Crystals of space group P6_3mc: lattice parameter c, longitudinal speed of sound and elastic constant C11

These are calculated values, not measured ones: lattice parameter c, longitudinal speed of sound and elastic constant C11 for 6 crystals of space group P6_3mc, computed with LDA using CP2K.

```
crystal   c (Å)  longitudinal speed of sound (km/s)  C11 (GPa)
ZnHgS2   13.007                               4.051       98.9
CaHgSO   12.098                               4.000      110.5
ZnHgSe2  13.587                               3.548       86.2
RbSnAs   12.926                               3.381       59.2
HgZnTe2  14.485                               3.241       74.2
CsSnAs   13.399                               3.203       53.1
```

There is a tendency for the longitudinal speed of sound to be higher where the elastic constant C11 is higher. CaHgSO has a higher elastic constant C11 than ZnHgS2 (110.5 GPa vs. 98.9 GPa), yet the longitudinal speed of sound of CaHgSO is lower: 4.000 km/s vs. 4.051 km/s. The extremes of the longitudinal speed of sound are ZnHgS2 at 4.051 km/s and CsSnAs at 3.203 km/s.